The table covers 15 crystals that contain titanium. Their formation energy, density, Young's modulus and longitudinal speed of sound were obtained from calculations with PET-MAD-S 1.6 in UPET.

<table>
<tr><th>crystal</th><th>structure</th><th>formation energy (eV/atom)</th><th>density (g/cm³)</th><th>Young's modulus (GPa)</th><th>longitudinal speed of sound (km/s)</th></tr>
<tr><td>TiC</td><td>rock salt</td><td>-1.0473</td><td>4.85</td><td>430.15</td><td>9.99</td></tr>
<tr><td>HfTi7Si8</td><td>Pm</td><td>-0.8007</td><td>5.07</td><td>230.73</td><td>7.21</td></tr>
<tr><td>HfTiSiC</td><td>Pmc2_1</td><td>-0.4385</td><td>8.46</td><td>287.59</td><td>6.31</td></tr>
<tr><td>Ti3W5</td><td>Im-3m</td><td>-0.0472</td><td>13.81</td><td>165.21</td><td>4.57</td></tr>
<tr><td>TiTaMo2</td><td>P2/m</td><td>-0.1026</td><td>10.67</td><td>146.76</td><td>4.67</td></tr>
<tr><td>BaTiAg2Se4</td><td>I222</td><td>-1.1547</td><td>5.47</td><td>34.99</td><td>3.12</td></tr>
<tr><td>TiCu4GeSe3S3</td><td>Cm</td><td>-0.5889</td><td>4.93</td><td>62.72</td><td>4.53</td></tr>
<tr><td>TiAl3</td><td>I4/mmm</td><td>-0.4406</td><td>3.42</td><td>201.85</td><td>7.92</td></tr>
<tr><td>Ti2AlCu</td><td>Pmmm</td><td>-0.2459</td><td>5.20</td><td>149.22</td><td>6.10</td></tr>
<tr><td>TiNbSi2</td><td>Pmmm</td><td>-0.4268</td><td>5.41</td><td>151.43</td><td>6.33</td></tr>
<tr><td>TiNbB</td><td>P3m1</td><td>-0.3200</td><td>5.84</td><td>158.84</td><td>6.17</td></tr>
<tr><td>TiTaNb2</td><td>Heusler</td><td>0.0226</td><td>9.62</td><td>55.63</td><td>3.96</td></tr>
<tr><td>Ti5C2N3</td><td>R-3m</td><td>-1.6557</td><td>5.16</td><td>420.73</td><td>9.71</td></tr>
<tr><td>ZrTiSi2</td><td>Cmmm</td><td>-0.5072</td><td>4.98</td><td>108.86</td><td>5.80</td></tr>
<tr><td>TiNbAl6</td><td>P4/mmm</td><td>-0.4545</td><td>4.00</td><td>217.14</td><td>7.64</td></tr>
</table>

Where the Young's modulus is higher, the longitudinal speed of sound is usually higher too. Compare HfTiSiC and TiAl3: Young's modulus 287.59 GPa and 201.85 GPa, longitudinal speed of sound 6.31 km/s and 7.92 km/s. Despite the higher Young's modulus, HfTiSiC has the lower longitudinal speed of sound.